**Crystals of two elements: volume per atom and minimum optical phonon frequency**

The table contains 13 crystals of two elements together with their volume per atom and minimum optical phonon frequency, which were calculated with PBEsol in SIESTA.

| crystal | structure | volume per atom (Å³) | min. optical phonon at Γ (cm⁻¹) |
|---|---|---|---|
| WSi | WC type | 14.8 | 327.3 |
| AgMo3 | P4/mmm | 15.8 | 149.5 |
| Ga4C3 | R-3m | 12.5 | 94.7 |
| TaNb | P4/mmm | 18.0 | 118.0 |
| NaN3 | R-3m | 14.7 | 135.9 |
| LaIn3 | Cu3Au type | 26.2 | 75.0 |
| V2Se5 | I4/mmm | 33.7 | −43.7 |
| AuSb2 | fluorite | 26.5 | 99.9 |
| RuSn2 | I4/mcm | 19.5 | 78.8 |
| NiAs2 | Pnnm | 16.3 | 113.5 |
| ScGa3 | Cu3Au type | 16.8 | 146.4 |
| Li3La | P4/mmm | 26.2 | −125.2 |
| PtMo | WC type | 15.0 | 150.3 |

V2Se5 came out with the largest volume per atom, 33.7 Å³, and Ga4C3 with the smallest volume per atom, 12.5 Å³. Crystals with a higher minimum optical phonon frequency tended to have a smaller volume per atom. The trend was broken by ScGa3 and Ga4C3: although the minimum optical phonon frequency of ScGa3 (146.4 cm⁻¹) was higher than that of Ga4C3 (94.7 cm⁻¹), its volume per atom (16.8 Å³) was larger than that of Ga4C3 (12.5 Å³). When the phonon calculation gave an imaginary frequency, we wrote it in the table as a negative value. This indicated that the structure was not stable in the form we used.